In this round I calculated volumes per atom for 6 crystals that contain tellurium using GPAW with PBEsol, and I list the values here. The column of mean atomic mass is derived from the formula of each crystal rather than calculated.

```
crystal,structure,mean atomic mass (u),volume per atom (Å³)
Cu6Te2Se3S,P3m1,75,20.13
NiPdTe2Se2,P2/m,96,20.40
CoTe2,CdI2 type,105,21.42
TeSe3,Cmmm,91,23.79
SnPbTeSe,Cm,133,29.58
ZnAg2SnTe4,I-42m,114,31.02
```

I find the largest volume per atom for ZnAg2SnTe4, at 31.02 Å³, and the smallest volume per atom for Cu6Te2Se3S, at 20.13 Å³. On the whole, a higher mean atomic mass is mostly found in the crystals whose volume per atom is larger. I note an exception in TeSe3 compared with NiPdTe2Se2: its volume per atom is larger (23.79 Å³ versus 20.40 Å³), while its mean atomic mass is lower (91 u versus 96 u).